### Results for crystals of space group P3m1: minimum optical phonon frequency and maximum zone-centre phonon frequency without LO shift

The table below lists the minimum optical phonon frequency and maximum zone-centre phonon frequency without LO shift of 10 crystals of space group P3m1, which I calculated with PET-OMat-S in UPET.

| crystal | min. optical phonon at Γ (cm⁻¹) | max. phonon at Γ, no LO shift (cm⁻¹) |
|---|---|---|
| HfTiCN | 129.46 | 630.7 |
| CdGeN2 | 88.52 | 794.8 |
| AgAu3Pd | 52.10 | 168.5 |
| Sc3Al2GaN6 | 39.40 | 753.9 |
| Ni2Cu3Au4Sn3 | 21.61 | 205.3 |
| Ru2SiGe3 | -32.73 | 287.8 |
| Rh3Mo7 | -68.42 | 251.0 |
| LuCuNCl | -83.56 | 618.3 |
| Al8Sb3As4N | -145.80 | 691.6 |
| ZrHfSi4N6 | -157.12 | 856.8 |

In this set, the minimum optical phonon frequency is highest for HfTiCN and lowest for ZrHfSi4N6. The maximum zone-centre phonon frequency without LO shift and the minimum optical phonon frequency do not appear to be related in any clear way here.

A negative frequency in the table below marks an imaginary mode, which means the structure is unstable in the form considered here. Whether all of these crystals can be prepared is not something these calculations show. Several exist only as hypothetical structures.